Each of the 14 crystals of space group I-4m2 in the table has been treated with PET-OMat-S in UPET, and the shear modulus and bulk modulus given there are the results of these calculations.

```
crystal	shear modulus (GPa)	bulk modulus (GPa)
Mg5Se3S2	16.60	49.0
KMnIrAs2	19.95	38.6
TaGaCu4O8	33.73	71.4
AlGa2In2N5	82.11	148.8
LaCoPtSi2	66.62	117.4
ZnCd4TeS4	17.96	50.8
Cd2HgTe2Se	14.26	36.9
CaMgTa2N4	138.21	216.4
TiNbCN	166.24	273.0
Si2BiSbO8	60.83	137.6
Al3Ga2As4N	44.32	76.5
Si5C	67.10	108.6
ZrTaCoSi2	54.31	164.2
GdErV2O8	47.48	125.5
```

The table shows a general tendency for the bulk modulus to rise with the shear modulus, even if individual crystals depart from it. The tendency is not without exceptions. Thus Si5C has a higher shear modulus than ZrTaCoSi2 (67.10 GPa against 54.31 GPa), yet its bulk modulus is lower: 108.6 GPa compared with 164.2 GPa. A mean bulk modulus of 178.7 GPa holds for the 4 crystals that contain nitrogen, and one of 90.0 GPa for all other entries.